## Calculated formation energy and mean nearest-neighbour distance for crystals that contain beryllium

The table lists 14 crystals that contain beryllium. For each, it gives the formation energy and mean nearest-neighbour distance. All values were calculated with LDA in VASP 6.6.1.

| crystal | structure | formation energy (eV/atom) | mean nearest-neighbour distance (Å) |
|---|---|---|---|
| BeCl2 | fluorite | -0.61 | 2.542 |
| BeAu | CsCl type | -0.18 | 2.519 |
| BeAl | CsCl type | 0.31 | 2.488 |
| Be2CdGe2 | P4/nmm | 0.25 | 2.429 |
| MgBe2As2 | P-3m1 | -0.35 | 2.363 |
| LiBe2Ge2 | P4/nmm | -0.03 | 2.361 |
| BePbSeS | Pmm2 | -0.46 | 2.329 |
| MgZn3Be2Se6 | P31m | -0.79 | 2.310 |
| BeCdSeS | Pmm2 | -0.72 | 2.253 |
| BeCl2 | CdI2 type | -1.43 | 2.223 |
| Be6TeSe5 | Cm | -0.72 | 2.217 |
| Be2SiSnN4 | Ama2 | -0.98 | 1.770 |
| BeSeO4 | I-4 | -1.62 | 1.616 |
| BeCN2 | I-42d | -0.78 | 1.528 |

BeAl has the highest formation energy in the table, at 0.31 eV/atom. BeSeO4 has the lowest, at -1.62 eV/atom. Compare the mean nearest-neighbour distance with the formation energy. Crystals with a larger mean nearest-neighbour distance mostly have a higher formation energy too. This is a tendency, not a rule. Not every pair fits. BeCl2 (fluorite) has the larger mean nearest-neighbour distance, 2.542 Å compared with 2.361 Å for LiBe2Ge2. Its formation energy, -0.61 eV/atom, is lower than the -0.03 eV/atom of LiBe2Ge2. BeCl2 (CdI2 type) and BeCN2 break the tendency too. BeCl2 (CdI2 type) has the larger mean nearest-neighbour distance, with 2.223 Å against 1.528 Å. Yet its formation energy is lower. It is -1.43 eV/atom, against -0.78 eV/atom for BeCN2.